### Computed values of density and volume per atom for crystals of two elements

The following values of density and volume per atom were obtained from PBEsol calculations in the unnamed code for 9 crystals of two elements.

```
crystal     structure  density (g/cm³)  volume per atom (Å³)
ReB2             R-3m            13.07                   8.8
Mg2C     antifluorite             2.52                  13.3
TiO2         P4_2/mnm             4.28                  10.3
ScN          P6_3/mmc             3.73                  13.1
SnSe2          C222_1             4.47                  34.2
Ta2C           I4/mcm            16.29                  12.7
Ag2F        CdI2 type             9.04                  14.4
MnO          wurtzite             4.44                  13.3
BSb          wurtzite             6.20                  17.7
```

There is no clear tendency linking the density to the volume per atom here. For any crystal, the density follows from the mean atomic mass and the volume per atom: the former divided by the latter, in u per Å³, and multiplied by 1.6605 to obtain g/cm³. Of all crystals listed, SnSe2 has the largest volume per atom (34.2 Å³), while ReB2 has the smallest (8.8 Å³).